Computed mean nearest-neighbour distance and formation energy of selected crystals that contain magnesium

Listed below are 19 crystals that contain magnesium together with their mean nearest-neighbour distance and formation energy. All values were obtained from MACE-MPA-0 calculations performed in MACE 0.3.16.

| crystal | mean nearest-neighbour distance (Å) | formation energy (eV/atom) |
|---|---|---|
| Mg2P2O7 (C2/m) | 1.6351 | -2.71 |
| MgSi2SnO6 (C2/c) | 1.7531 | -2.62 |
| LiMgOs2O6 (R32) | 1.9546 | -1.53 |
| Mg3Cu4O7 (R3m) | 1.9723 | -1.48 |
| MgZn3O4 (P-43m) | 1.9938 | -1.87 |
| MgZnSnO4 (Imma) | 2.0289 | -1.98 |
| LaMg2NbO6 (C2/m) | 2.0330 | -2.89 |
| Mg2SnO4 (Imma) | 2.0422 | -2.42 |
| La2MgGeO6 (P4/mmm) | 2.0573 | -2.89 |
| KLaMgH6 (P3m1) | 2.0707 | -0.41 |
| Lu2MgSnO6 (P4/mmm) | 2.0724 | -2.48 |
| MgHfN2 (P3m1) | 2.0871 | -1.43 |
| MgSnSeC (R3m) | 2.2640 | 0.28 |
| MgSiP2 (I-42d) | 2.3364 | -0.44 |
| MgZnS2 (P3m1) | 2.3847 | -1.11 |
| Mg6ZnCdS8 (P-1) | 2.6040 | -1.18 |
| MgZn2CdTe4 (P-4m2) | 2.7375 | -0.58 |
| MgTa2Au (Pmmm) | 2.7755 | 0.13 |
| Mg5Pb (R32) | 3.2045 | -0.01 |

- As a tendency, the formation energy is higher for crystals whose mean nearest-neighbour distance is larger.
- One case that departs from this is La2MgGeO6, whose mean nearest-neighbour distance of 2.0573 Å exceeds the 1.9546 Å of LiMgOs2O6, while its formation energy of -2.89 eV/atom is lower than the -1.53 eV/atom of LiMgOs2O6.
- The mean nearest-neighbour distance ranges from 1.6351 Å for Mg2P2O7 to 3.2045 Å for Mg5Pb.
- La2MgGeO6 and KLaMgH6 differ little in the mean nearest-neighbour distance, at 2.0573 Å and 2.0707 Å, but their formation energy, -2.89 eV/atom and -0.41 eV/atom, is distinctly different.